This memo reports elastic constant C13, elastic constant C11, elastic constant C44 and Young's modulus for 9 crystals of three elements. All values come from PET-OMat-S calculations in UPET.

| crystal | structure | C13 (GPa) | C11 (GPa) | C44 (GPa) | Young's modulus (GPa) |
|---|---|---|---|---|---|
| Zr4TiN5 | R-3m | 167.87 | 405.14 | 160.23 | 341.3 |
| Nb6CN2 | P-31m | 178.24 | 341.80 | 115.15 | 254.5 |
| VGeN2 | R-3m | 39.42 | 296.66 | 90.11 | 245.6 |
| FeCo8Ni3 | P-31m | 68.01 | 292.15 | 79.77 | 232.0 |
| Fe5Co4Pd | P4/m | 158.79 | 259.66 | 105.34 | 139.0 |
| B2SbP | P-4m2 | 66.36 | 259.26 | 120.48 | 235.6 |
| Al5Sb2P3 | R3m | 36.21 | 110.47 | 30.56 | 87.1 |
| In2AsP | P-4m2 | 39.93 | 97.45 | 37.64 | 72.6 |
| MgHg4Se5 | I-4m2 | 35.89 | 67.67 | 21.91 | 40.0 |

A higher Young's modulus usually goes with a higher elastic constant C11 in this set. One exception is B2SbP compared with FeCo8Ni3. Its Young's modulus is higher (235.6 GPa against 232.0 GPa), while its elastic constant C11 is lower (259.26 GPa against 292.15 GPa). Averaged over the 3 crystals that contain nitrogen, the Young's modulus is 280.5 GPa. The other crystals average 134.4 GPa.